### Minimum direct gap and volume per atom across crystals of three elements

Here we report the minimum direct gap and volume per atom for 10 crystals of three elements, all calculated with rMS-RPBEl using VASP.

```
crystal,structure,minimum direct gap (eV),volume per atom (Å³)
SiPbO3,cubic perovskite,3.37,10.440
AgInTe2,I-42d,0.20,34.318
CdSiAs2,I-42d,0.86,24.381
MgZnS2,P3m1,2.81,21.811
TiPtGe,half-Heusler,1.92,17.586
MgGeO3,Cmcm,2.97,9.404
BaSnO3,cubic perovskite,1.29,14.528
SnPbO3,R3m,2.18,14.280
In2BP3,Imm2,0.88,20.507
SnPbO3,I4/mcm,2.15,13.869
```

The volume per atom and the minimum direct gap tend to move in opposite directions: a larger volume per atom usually comes with a smaller minimum direct gap. MgZnS2 and BaSnO3 run against this tendency: MgZnS2 has the larger volume per atom (21.811 Å³ against 14.528 Å³), yet its minimum direct gap is larger (2.81 eV against 1.29 eV). At 34.318 Å³, the volume per atom of AgInTe2 is the largest in the table. MgGeO3 sits at the other end with 9.404 Å³.